For 17 point defects in crystals that contain magnesium, the maximum atomic spin moment, maximum shift of a host atom and maximum gap near the Fermi level given below were obtained from PBE calculations performed in VASP.

```
crystal,crystal structure,defect,max. spin moment of an atom (μB),max. shift of a host atom (Å),max. gap near the Fermi level (eV)
MgF2,rutile,"F vacancy, +1.5% biaxial strain in the (001) plane, cell of 23 atoms",0.040,0.035,4.72
Mg3MnTe4,P-4m2,"Mn vacancy, cell of 31 atoms",4.156,0.100,1.08
MgCdS2,P3m1,"Cd vacancy, cell of 35 atoms",0.234,0.102,1.90
MgMnF4,Cmmm,"Mg-on-Mn antisite, cell of 24 atoms",4.585,0.108,2.56
Mg2TiSiO6,R3,"Mg vacancy (site 2 of 2), cell of 39 atoms",0.167,0.176,3.24
Mg2Zr3O8,P6_3mc,"Mg-on-Zr antisite, cell of 26 atoms",0.499,0.183,3.34
Mg2SiSnN4,I-4,"Mg vacancy (site 1 of 2), cell of 31 atoms",0.330,0.204,0.83
MgTi2MnO6,R3,"Mg vacancy, cell of 39 atoms",4.254,0.214,0.78
MgZnCdO3,Cm,"Cd vacancy (site 2 of 2), cell of 35 atoms",0.297,0.220,0.98
MgV2O6,C2/m,"Mg-on-V antisite, cell of 27 atoms",0.967,0.255,1.81
MgBe3O4,Cm,"Be vacancy (site 3 of 3), cell of 31 atoms",0.470,0.322,4.34
Mg3Zn2CdO6,P3m1,"Mg vacancy (site 3 of 3), cell of 35 atoms",0.280,0.332,1.15
Mg2SiGeO6,R3,"Ge vacancy, cell of 39 atoms",0.471,0.354,3.55
MgZn3O4,Amm2,"Mg vacancy, cell of 31 atoms",0.250,0.355,1.42
Mg2As2O7,C2/m,"H interstitial, cell of 34 atoms",0.312,0.399,1.33
MgTe,wurtzite,"Mg-on-Te antisite, −0.5% biaxial strain in the (0001) plane, cell of 36 atoms",0.078,0.466,1.33
MgAlGaO4,R3m,"Ga vacancy, cell of 27 atoms",0.522,0.543,2.49
```

The maximum atomic spin moment shows no systematic dependence on the maximum gap near the Fermi level among these crystals. The maximum atomic spin moment of the Mg-on-Mn antisite in MgMnF4, 4.585 μB, is the largest maximum atomic spin moment in the set. At the other end lies the F vacancy in MgF2, with 0.040 μB.